**Hydrogen interstitials in crystals that contain oxygen and their defect formation energy, maximum shift of a host atom and maximum gap near the Fermi level**

I calculated the defect formation energy, maximum shift of a host atom and maximum gap near the Fermi level of 9 hydrogen interstitials in crystals that contain oxygen with PBE, running VASP 6.6.1, and set out the values in the table below.

| crystal | crystal structure | defect | defect formation energy (eV) | max. shift of a host atom (Å) | max. gap near the Fermi level (eV) |
|---|---|---|---|---|---|
| ZrHfGe2O8 | I-4 | H interstitial, cell of 25 atoms | 2.4 | 0.27 | 3.321 |
| ZnAl4CdO8 | F-43m | H interstitial, cell of 29 atoms | 2.9 | 0.68 | 2.845 |
| SiGeSn2O8 | Cmmm | H interstitial, cell of 25 atoms | 0.9 | 0.29 | 1.185 |
| BaZrO3 | I4/mcm | H interstitial, cell of 31 atoms | 2.2 | 0.35 | 3.298 |
| ZrO2 | P2_1/c | H interstitial, cell of 25 atoms | 2.0 | 0.30 | 3.611 |
| GeSn3O8 | Cmmm | H interstitial, cell of 25 atoms | 0.4 | 0.29 | 0.739 |
| Ta2O5 | Cmmm | H interstitial, cell of 29 atoms | 0.5 | 0.40 | 2.344 |
| Zn4S3O | P-43m | H interstitial, cell of 33 atoms | 0.8 | 0.94 | 1.169 |
| Zr3HfO8 | I-42m | H interstitial, cell of 25 atoms | 2.7 | 0.50 | 3.708 |

Between maximum shift of a host atom and defect formation energy the table shows no evident connection. No crystal in the table exceeds the H interstitial in Zn4S3O in maximum shift of a host atom (0.94 Å), and none falls below the H interstitial in ZrHfGe2O8 (0.27 Å). The mean maximum shift of a host atom is 0.28 Å for the 3 crystals that contain germanium and 0.53 Å for all the others. All defect energies refer to neutral defects, with atoms exchanged with the pure elements.